Computed data for crystals that contain vanadium: c-axis thermal expansion coefficient at 300 K and Poisson's ratio

All values in the table were calculated with PBEsol in VASP and give the c-axis thermal expansion coefficient at 300 K and Poisson's ratio of 14 crystals that contain vanadium.

| crystal | structure | c-axis thermal expansion coefficient at 300 K (×10⁻⁶/K) | Poisson's ratio |
|---|---|---|---|
| VAs | NiAs type | 3 | 0.260 |
| VN | WC type | 4 | 0.193 |
| NbVN2 | P-6m2 | 4 | 0.218 |
| VWN2 | P-6m2 | 5 | 0.235 |
| TiVC2 | P4/mmm | 6 | 0.209 |
| Lu2VPO8 | I-4m2 | 7 | 0.319 |
| VWSi4 | P4/mmm | 7 | 0.171 |
| VSi2 | I4/mmm | 9 | 0.204 |
| VB2 | P6/mmm | 9 | 0.166 |
| VPt | P4/mmm | 10 | 0.256 |
| VAl3 | I4/mmm | 11 | 0.178 |
| VSiGe | I4mm | 11 | 0.192 |
| VSe | WC type | 11 | 0.229 |
| VNi3 | I4/mmm | 13 | 0.297 |

The c-axis thermal expansion coefficient at 300 K and the Poisson's ratio show no clear relation in this table. Among these crystals, VNi3 has the largest c-axis thermal expansion coefficient at 300 K, at 13 ×10⁻⁶/K, and VAs the smallest c-axis thermal expansion coefficient at 300 K, at 3 ×10⁻⁶/K. The 3 crystals that contain nitrogen have a mean c-axis thermal expansion coefficient at 300 K of 4 ×10⁻⁶/K, the others one of 9 ×10⁻⁶/K.